### Crystals that contain osmium, density and mean nearest-neighbour distance

The table lists density and mean nearest-neighbour distance for 10 crystals that contain osmium, calculated with r2SCAN in VASP 6.6.1. Mean atomic mass: from the formula, not from the calculations.

| crystal | structure | mean atomic mass (u) | density (g/cm³) | mean nearest-neighbour distance (Å) |
|---|---|---|---|---|
| Al4RuOs | Pmc2_1 | 66.5 | 8.0 | 2.57 |
| ScOs2 | P6_3/mmc | 141.8 | 14.2 | 2.69 |
| KOs2S6 | Fd-3m | 68.0 | 4.8 | 2.46 |
| Ta2RuOs | Imm2 | 163.3 | 16.9 | 2.69 |
| OsB2 | Pmmn | 70.6 | 12.7 | 1.94 |
| AlOs3 | Fm-3m | 149.4 | 17.6 | 2.64 |
| ZrOs2 | P6_3/mmc | 157.2 | 15.6 | 2.71 |
| CsOs2O6 | Fd-3m | 67.7 | 7.6 | 2.06 |
| AlOs2W | Heusler | 147.8 | 17.2 | 2.65 |
| Ni2OsSi | Heusler | 83.9 | 11.9 | 2.48 |

In most cases, the higher the mean atomic mass, the larger the mean nearest-neighbour distance. Compare OsB2 and Al4RuOs: mean atomic mass 70.6 u against 66.5 u, mean nearest-neighbour distance 1.94 Å against 2.57 Å. Here the higher mean atomic mass comes with a mean nearest-neighbour distance that is smaller. The same departure occurs for AlOs3 relative to ScOs2: with mean atomic mass at 149.4 u against 141.8 u, the mean nearest-neighbour distance of AlOs3 is smaller, at 2.64 Å against 2.69 Å.